Calculated transverse speed of sound, lattice parameter c and Poisson's ratio of crystals of space group Pmn2_1 that contain sulfur

Using SevenNet-l3i5 in SevenNet 0.13.0, we obtain the transverse speed of sound, lattice parameter c and Poisson's ratio of 10 crystals of space group Pmn2_1 that contain sulfur. The table below lists the results. The column for mean atomic mass comes from the formula alone and not from the calculations.

```
crystal    transverse speed of sound (km/s)  c (Å)  mean atomic mass (u)  Poisson's ratio
Li2ZnSiS4                               2.7   6.24                 29.45           0.3115
Mg2GaAgS4                               2.4   6.54                 44.31           0.3494
GaAgHg2S4                               1.6   6.75                 88.38           0.3635
Zn2GaAgS4                               2.3   6.42                 54.57           0.3395
Zr2SO3                                  2.9   7.15                 43.75           0.3604
ZnAg2SiS4                               2.0   6.51                 54.68           0.3653
La2SeSO                                 2.0   7.26                 80.97           0.3402
Ca2Zr2SO5                               3.8   5.74                 37.47           0.2774
PbSO4                                   1.8   5.06                 50.54           0.2535
FeTeS                                   2.7   5.76                 71.83           0.3372
```

- Crystals with a larger lattice parameter c tend to have a higher Poisson's ratio as well, though the relation is not strict.
- La2SeSO and ZnAg2SiS4 go against this tendency: La2SeSO has the larger lattice parameter c (7.26 Å against 6.51 Å), yet its Poisson's ratio is lower (0.3402 against 0.3653).
- Although Ca2Zr2SO5 and FeTeS share almost the same lattice parameter c (5.74 Å and 5.76 Å), their Poisson's ratio is clearly different, 0.2774 and 0.3372.